Here we have 8 films with (010) faces. For each one the table gives the ionisation energy, band gap and electron affinity. These are calculated values, from HSE06@PBE runs in GPAW. The structures used here were not relaxed with the same method. They had been relaxed with PBE first.

\begin{tabular}{lrrrrr}
\hline
crystal & crystal structure & film & ionisation energy (eV) & band gap (eV) & electron affinity (eV) \\
\hline
Cs6InAs3(010) & P2\_1/m & 6.5 Å & 2.123 & 0.72 & 1.399 \\
SiGe(010) & Pmm2 & 21.8 Å, H-capped & 4.816 & 1.36 & 3.459 \\
Si2Ge(010) & Imm2 & 17.7 Å, H-capped & 4.851 & 1.37 & 3.485 \\
Ga3In2P5(010) & Cm & 8.0 Å & 5.747 & 2.02 & 3.724 \\
Cd3Te2Se(010) & Imm2 & 6.9 Å & 5.906 & 2.16 & 3.748 \\
Al2GaIn2P5(010) & Cm & 8.0 Å & 5.932 & 2.14 & 3.794 \\
Al2Ga2AsP3(010) & Cm & 5.9 Å & 6.063 & 1.76 & 4.298 \\
HfSiO4(010) & Cmmm & 13.1 Å & 8.503 & 3.49 & 5.011 \\
\hline
\end{tabular}

In this table, ranking by ionisation energy gives the same list as ranking by electron affinity. No crystal is out of place. Start with the extremes. HfSiO4(010) has the highest ionisation energy in the table, at 8.503 eV. Cs6InAs3(010) has the lowest, at 2.123 eV.